Crystals that contain silver: mean nearest-neighbour distance and density

The numbers below are calculated, not measured: mean nearest-neighbour distance and density for 16 crystals that contain silver, obtained with PBEsol in the unnamed code. Unlike the other columns, the mean atomic mass is simply worked out from the formula.

| crystal | structure | mean atomic mass (u) | mean nearest-neighbour distance (Å) | density (g/cm³) |
|---|---|---|---|---|
| LaAg | CsCl type | 123.39 | 3.2499 | 7.754 |
| InAg | P2/m | 111.34 | 2.9305 | 9.318 |
| LiAg2Sn | P4/mmm | 85.35 | 2.9020 | 8.062 |
| Ag2AuBr3 | P-3m1 | 108.74 | 2.8320 | 7.929 |
| Ag3Pd | Cu3Au type | 107.51 | 2.8314 | 11.122 |
| AlAg | NiAs type | 67.43 | 2.7690 | 6.888 |
| Co2CuAg3Sn2 | P-4m2 | 92.81 | 2.6849 | 10.088 |
| AgBr | wurtzite | 93.89 | 2.6552 | 5.394 |
| Cu2AgIr | I-4m2 | 106.80 | 2.6250 | 13.197 |
| Fe3Ag | Cu3Au type | 68.85 | 2.6122 | 9.071 |
| AlCu2Ag | F-43m | 65.49 | 2.5959 | 8.075 |
| NbCoAg | Imma | 86.57 | 2.5469 | 9.680 |
| La2GaAg3O6 | C2/m | 63.93 | 2.0898 | 6.498 |
| Na2Al3AgO6 | C2/c | 27.57 | 2.0391 | 4.637 |
| Zn2AlAgS2O2 | Fmm2 | 45.22 | 2.0387 | 4.804 |
| Cu3AgO2 | R-3m | 55.08 | 1.8858 | 6.652 |

The mean nearest-neighbour distance ranges from 1.8858 Å for Cu3AgO2 up to 3.2499 Å for LaAg. There is a general tendency for the mean nearest-neighbour distance to be larger when the mean atomic mass is higher, but it is a tendency, not a strict rule. Cu2AgIr and LiAg2Sn go against the trend. The mean atomic mass is higher for Cu2AgIr (106.80 u versus 85.35 u), but the mean nearest-neighbour distance of Cu2AgIr (2.6250 Å) is smaller than that of LiAg2Sn (2.9020 Å). NbCoAg and AlAg are also an exception. The mean atomic mass of NbCoAg (86.57 u) is higher than that of AlAg (67.43 u), and still the mean nearest-neighbour distance of NbCoAg (2.5469 Å) is smaller than the 2.7690 Å of AlAg.